**Computed volume per atom, density and maximum zone-centre phonon frequency without LO shift for crystals that contain nickel**

This entry gives the calculated volume per atom, density and maximum zone-centre phonon frequency without LO shift for 8 crystals that contain nickel, obtained with HSEsol in the unnamed code. The calculations do not produce the mean atomic mass. The formula alone determines it.

```
crystal                mean atomic mass (u)  volume per atom (Å³)  density (g/cm³)  max. phonon at Γ, no LO shift (cm⁻¹)
GaNi5P (P4/mmm)                       56.31                10.906            8.574                                420.47
AlNi (CsCl type)                      42.84                11.520            6.175                                300.56
NiMo (Pmma)                           77.32                12.432           10.328                                260.99
NiS (NiAs type)                       45.38                12.591            5.984                                294.71
NiPd2Sn (P4/mmm)                      97.56                14.441           11.219                                228.43
InNiSn (half-Heusler)                 97.41                18.831            8.590                                188.47
SrNiCl6 (R-3m)                        44.88                24.196            3.080                                374.10
SrNiBr6 (R-3m)                        78.22                29.547            4.396                                295.04
```

No crystal here exceeds GaNi5P in maximum zone-centre phonon frequency without LO shift (420.47 cm⁻¹), and none falls below InNiSn (188.47 cm⁻¹). The table shows a tendency for the mean atomic mass to be lower when the maximum zone-centre phonon frequency without LO shift is higher. One exception involves GaNi5P and AlNi. The maximum zone-centre phonon frequency without LO shift of GaNi5P (420.47 cm⁻¹) exceeds that of AlNi (300.56 cm⁻¹), while its mean atomic mass (56.31 u) is higher than that of AlNi (42.84 u). The maximum zone-centre phonon frequency without LO shift hardly differs between AlNi and SrNiBr6, at 300.56 cm⁻¹ and 295.04 cm⁻¹, while the mean atomic mass differs clearly, at 42.84 u and 78.22 u.